In the following table I have gathered the densities of states near the Fermi level of 9 crystals that contain ruthenium, which were obtained from PBEsol calculations carried out in CP2K 2026.2. Unlike the other columns, the mean atomic mass was not calculated but taken from the formula of each crystal.

```
crystal,mean atomic mass (u),DOS within 0.2 eV of the Fermi level (states/eV per atom)
RuSi2 (I4/mmm),52,0.654
Al3NiCuRu (P4mm),51,0.383
RuMoSi (half-Heusler),75,0.176
SrNbRu2O6 (Fm-3m),48,0.849
Al6CoNiRu (P3m1),42,0.522
Al4Co2RhRu (I4/mmm),54,0.291
MnCoRu2Ge2 (P3m1),77,0.472
RuSi2 (fluorite),52,0.746
RhRu3 (Pmm2),102,0.924
```

The two ends of the range of density of states near the Fermi level are RhRu3, with the highest density of states near the Fermi level of 0.924 states/eV per atom, and RuMoSi, with the lowest density of states near the Fermi level of 0.176 states/eV per atom. Comparing the mean atomic mass with the density of states near the Fermi level, no clear relation between the two can be seen for these crystals. The mean density of states near the Fermi level of the other crystals is 0.637 states/eV per atom, while the 3 that contain aluminium reach a mean of 0.399 states/eV per atom.

However, such calculations say nothing about whether all of these crystals can be made, and some exist only as theoretical structures.